# Band gaps of crystals of space group R3m that contain sulfur

Using VASP 6.6.1 with optB86b-vdW, band gaps were calculated for 7 crystals of space group R3m that contain sulfur. The table gives the results. Relaxation of the structures was done separately, with r2SCAN, before the runs listed here. Unlike the other columns, the mean atomic mass needs no calculation, only the formula.

| crystal | band gap (eV) | mean atomic mass (u) |
|---|---|---|
| Cd5Se2S3 | 0.6 | 82 |
| Zn4CdSe2S3 | 1.2 | 63 |
| ZnHgTeS | 0.0 | 106 |
| Mg4CdSe2S3 | 2.1 | 46 |
| HgPbTeS | 0.0 | 142 |
| ZnHgS2 | 0.3 | 83 |
| CdHgTeS | 0.0 | 118 |

The 3 crystals that contain selenium have a mean band gap of 1.3 eV. The others average 0.1 eV. A higher mean atomic mass tends to come with a smaller band gap in this set.